Calculated maximum zone-centre phonon frequency without LO shift, elastic constant C13, transverse speed of sound and bulk modulus for crystals of space group I4mm

Calculations with SevenNet-0 in SevenNet 0.13.0 gave the maximum zone-centre phonon frequency without LO shift, elastic constant C13, transverse speed of sound and bulk modulus of 11 crystals of space group I4mm shown in the table. Whether each crystal can be synthesised is not determined by calculations of this kind, and some of them are hypothetical.

| crystal | max. phonon at Γ, no LO shift (cm⁻¹) | C13 (GPa) | transverse speed of sound (km/s) | bulk modulus (GPa) |
|---|---|---|---|---|
| La4BiSb | 106.65 | 42.9 | 1.4 | 52 |
| BaAuSi2Ge | 253.57 | 52.2 | 1.4 | 61 |
| SrTi2PbO6 | 782.27 | 64.0 | 2.6 | 66 |
| BaSrIrO4 | 509.13 | 78.9 | 2.2 | 109 |
| Sr3ZrRuO7 | 635.18 | 83.3 | 3.3 | 125 |
| Sr3ZrOsO7 | 676.16 | 91.0 | 3.0 | 131 |
| ZrNbCrN3 | 510.01 | 122.4 | 3.7 | 271 |
| WSiGe | 274.73 | 146.2 | 2.3 | 183 |
| Co2Ni2RuSi10 | 373.61 | 148.2 | 1.8 | 152 |
| TiTaMo | 200.38 | 168.1 | 1.7 | 192 |
| ZrHfTiN3 | 566.04 | 168.4 | 3.5 | 286 |

Maximum zone-centre phonon frequency without LO shift: maximum 782.27 cm⁻¹ for SrTi2PbO6, minimum 106.65 cm⁻¹ for La4BiSb. A higher maximum zone-centre phonon frequency without LO shift mostly goes with a higher transverse speed of sound. One exception: maximum zone-centre phonon frequency without LO shift is 782.27 cm⁻¹ for SrTi2PbO6 and 510.01 cm⁻¹ for ZrNbCrN3, while transverse speed of sound is 2.6 km/s for SrTi2PbO6 and 3.7 km/s for ZrNbCrN3, so the transverse speed of sound of SrTi2PbO6 is lower despite its higher maximum zone-centre phonon frequency without LO shift. A further exception is Sr3ZrOsO7, which has the higher maximum zone-centre phonon frequency without LO shift (676.16 cm⁻¹ against 566.04 cm⁻¹ for ZrHfTiN3), yet its transverse speed of sound is lower than that of ZrHfTiN3 (3.0 km/s against 3.5 km/s). Maximum zone-centre phonon frequency without LO shift is almost equal for BaSrIrO4 (509.13 cm⁻¹) and ZrNbCrN3 (510.01 cm⁻¹), whereas transverse speed of sound is 2.2 km/s and 3.7 km/s respectively.